Density and elastic constant C13 of 18 crystals that contain niobium, from MACE-MPA-0 calculations in MACE 0.3.16.

```
crystal             density (g/cm³)  C13 (GPa)
KNbS3 (R3m)                     3.1      23.99
ScNbO4 (I4_1/a)                 4.9      63.02
ZrNbSi2O8 (I-4)                 5.1     145.42
NbAl2Co (I-4m2)                 5.8     113.74
Ti4Nb2CN5 (P-3m1)               6.3     145.09
HfTiNb2O8 (I-42m)               6.8     118.66
NbGaP (P-62m)                   6.8      98.69
Nb4CS2N (P-3m1)                 7.1     132.91
Zr2HfNb2O10 (R-3m)              7.1     227.14
NbMoSiC (P3m1)                  7.3     180.79
HfNbGe2O8 (P422)                7.3     124.67
Nb2Ni (I4/mcm)                  8.5     144.65
NbAl2Ir (I-4m2)                 9.1     155.42
TaNb4N5 (I4/mmm)                9.4     200.02
TaNb6 (I4/mmm)                  9.6     128.45
HfNbCr2N2 (P4mm)                9.6     159.01
Ta2NbN3 (P-6m2)                12.6     233.89
TiNbW3N5 (P3m1)                12.6     233.34
```

The 3 crystals that contain tantalum have a mean density of 10.5 g/cm³, the others 7.2 g/cm³. Crystals with a higher elastic constant C13 mostly have a higher density. Zr2HfNb2O10 and TaNb6 go against this. Zr2HfNb2O10 has the higher elastic constant C13 (227.14 GPa against 128.45 GPa) but a lower density (7.1 g/cm³ against 9.6 g/cm³).